### Table of elastic constant C33, volume per atom, maximum zone-centre phonon frequency without LO shift and shear modulus for crystals of space group I4/mmm

The elastic constant C33, volume per atom, maximum zone-centre phonon frequency without LO shift and shear modulus given below were computed for 12 crystals of space group I4/mmm at the MACE-MPA-0 level, with MACE 0.3.16 used for all runs.

| crystal | C33 (GPa) | volume per atom (Å³) | max. phonon at Γ, no LO shift (cm⁻¹) | shear modulus (GPa) |
|---|---|---|---|---|
| GaPb2 | 46.27 | 27.636 | 100.23 | 8 |
| Nb2S5 | 56.10 | 35.282 | 441.73 | 12 |
| Al4Sn | 72.32 | 18.697 | 249.38 | 12 |
| NiAuSn | 151.86 | 17.801 | 162.39 | 20 |
| SrMnSi2 | 106.79 | 20.756 | 319.46 | 30 |
| Y4Sb2O | 104.69 | 24.357 | 411.45 | 31 |
| Co2Si2Ge | 199.33 | 13.991 | 406.42 | 36 |
| ZnCd4O5 | 182.95 | 12.994 | 502.27 | 44 |
| V7Ru | 337.51 | 13.457 | 279.10 | 67 |
| Ca4ZnO5 | 211.77 | 13.397 | 589.33 | 73 |
| Sc2AlInN4 | 352.24 | 11.185 | 529.58 | 130 |
| Co2Ir2Ru | 409.74 | 13.146 | 217.76 | 164 |

Where a crystal has a higher elastic constant C33 than another, its shear modulus is in most cases higher as well. A counterexample is given by NiAuSn and Y4Sb2O. Although NiAuSn has the higher elastic constant C33 (151.86 GPa against 104.69 GPa), a lower shear modulus is obtained for it (20 GPa against 31 GPa). The highest elastic constant C33 in the table is found for Co2Ir2Ru (409.74 GPa), and the lowest elastic constant C33 for GaPb2 (46.27 GPa).